We list below the change in volume per atom, distance to the site's neighbours and substitution energy of 7 point defects in crystals that contain selenium. None of these numbers is measured: all come from SevenNet-0 calculations run in SevenNet.

| crystal | crystal structure | defect | change in volume (%) | mean distance to neighbours (Å) | substitution energy (eV) |
|---|---|---|---|---|---|
| Cu2ZnSnSe4 | I-4 | Re-doped, cell of 40 atoms | -1.3 | 2.4042 | 1.6 |
| PdSe | NiAs type | Cu-doped, cell of 36 atoms | -0.5 | 2.6711 | 0.4 |
| Zr2As3Se | P4mm | Cl-doped, cell of 24 atoms | -0.1 | 2.8973 | 0.0 |
| Cd3TeSeS | P3m1 | I-doped, cell of 24 atoms | 0.5 | 3.0257 | -0.3 |
| MgCdSeS | P3m1 | Cu-doped, cell of 36 atoms | -1.1 | 2.4316 | 2.6 |
| Se | P3_121 | I-doped, −1% biaxial strain in the (0001) plane, cell of 27 atoms | 3.5 | 2.8710 | 0.0 |
| InCuSiSe4 | I-4 | Al-doped, cell of 35 atoms | -0.2 | 2.4163 | -0.9 |

As a rule of thumb, a larger change in volume per atom goes with a larger distance to the site's neighbours in this table, with some exceptions. I-doped Se and Cl-doped Zr2As3Se go against this. Although I-doped Se has the larger change in volume per atom of the two (3.5 % and -0.1 %), its distance to the site's neighbours of 2.8710 Å is smaller than the 2.8973 Å of Cl-doped Zr2As3Se. The defects are neutral, and their energies refer to atoms exchanged with the pure elements.